The table gives volume per atom and band gap for 13 crystals that contain magnesium, calculated with SOGGA in VASP.

| crystal | structure | volume per atom (Å³) | band gap (eV) |
|---|---|---|---|
| MgCN2 | R-3m | 10.777 | 3.614 |
| MgTiO3 | R-3 | 10.157 | 3.606 |
| MgBeSe2 | P-4m2 | 21.052 | 2.589 |
| Mg3BeSe4 | P-43m | 23.424 | 2.583 |
| MgSe | zinc blende | 25.998 | 2.509 |
| MgBe3Se4 | P-43m | 18.950 | 2.495 |
| MgTe | zinc blende | 33.171 | 2.343 |
| MgCdSe2 | Cm | 26.925 | 1.454 |
| MgCdO2 | P4/nmm | 11.383 | 0.667 |
| MgHgTe2 | P-4m2 | 33.606 | 0.622 |
| MgBi2O6 | P4_2/mnm | 12.757 | 0.181 |
| MgBi2O6 | Cmmm | 12.900 | 0.000 |
| MgBi2O6 | P-42_1m | 13.105 | 0.000 |

In this set, the band gap does not follow the volume per atom in any clear way. MgTe and MgHgTe2 have nearly the same volume per atom (33.171 Å³ and 33.606 Å³) but clearly different band gap: 2.343 eV against 0.622 eV.